On the defect formation energy, outward shift of the neighbours and maximum shift of a host atom of point defects in crystals that contain oxygen

The table below collects the defect formation energy, outward shift of the neighbours and maximum shift of a host atom of 9 point defects in crystals that contain oxygen, all of them calculated with MACE-MPA-0 in MACE.

```
crystal     crystal structure                                             defect  defect formation energy (eV)  mean outward shift of neighbours (Å)  max. shift of a host atom (Å)
Al2SiO5                  Pnnm         Al vacancy (6-fold site), cell of 31 atoms                        11.942                                   0.3                          0.360
ZnSiO3                   C2/m                Zn-on-Si antisite, cell of 30 atoms                         7.077                                   0.3                          0.412
KLi4NbO5                  P-1          O vacancy (site 3 of 5), cell of 43 atoms                         5.602                                   0.2                          0.410
MgZnSn2O6                  R3                       Zn vacancy, cell of 39 atoms                         4.808                                   0.1                          0.119
Na3SbO3                 I-43m                        O vacancy, cell of 27 atoms                         4.271                                   0.0                          0.278
SnSiO4                   Cmmm          O vacancy (4-fold site), cell of 23 atoms                         3.630                                  −0.2                          0.878
ZrHfSi2O8               I-4m2  Zr-on-Si antisite (site 2 of 2), cell of 36 atoms                         1.868                                   0.2                          0.515
ZrTiO4                  I-4m2                Ti-on-Zr antisite, cell of 30 atoms                         0.835                                  −0.1                          0.122
La2Lu2Y2O9               P3m1  Lu-on-La antisite (site 2 of 2), cell of 45 atoms                        −0.676                                  −0.1                          0.139
```

Of the crystals listed, the Al vacancy in Al2SiO5 has the highest defect formation energy, 11.942 eV, and the Lu-on-La antisite in La2Lu2Y2O9 the lowest, at −0.676 eV. A tendency can be seen between the two properties, in that a higher defect formation energy usually comes with a larger outward shift of the neighbours. Compare the O vacancy in Na3SbO3 and the Zr-on-Si antisite in ZrHfSi2O8. Although the defect formation energy of the O vacancy in Na3SbO3 is higher (4.271 eV against 1.868 eV), its outward shift of the neighbours (0.0 Å) is smaller than the 0.2 Å of the Zr-on-Si antisite in ZrHfSi2O8.

The defects considered here are neutral, and their energies refer to atoms exchanged with the pure elements.